## Elastic constant C33, density, lattice parameter a and elastic constant C12 for a set of crystals of space group P6_3mc that contain germanium

We report calculated elastic constant C33, density, lattice parameter a and elastic constant C12 for 8 crystals of space group P6_3mc that contain germanium. Calculations used PET-MAD-S 1.6 in UPET 0.3.1.

```
crystal    C33 (GPa)  density (g/cm³)  a (Å)  C12 (GPa)
GeSiC2           481             4.65  3.155        106
TiGeC2           246             4.77  3.312         90
SiGe             177             3.91  3.908         51
LuPdGe           112            10.55  4.351        109
LuCdGe           107             9.65  4.613         80
Ge3Pb            104             6.39  4.250         37
CaGa2GeTe         79             4.81  4.177         26
ZnTlGe            63             7.46  4.255         38
```

The data show a general trend of elastic constant C12 rising with elastic constant C33. For TiGeC2 and LuPdGe the trend does not hold: TiGeC2 has the higher elastic constant C33 (246 GPa, 112 GPa for LuPdGe), and its elastic constant C12 of 90 GPa is lower than the 109 GPa of LuPdGe.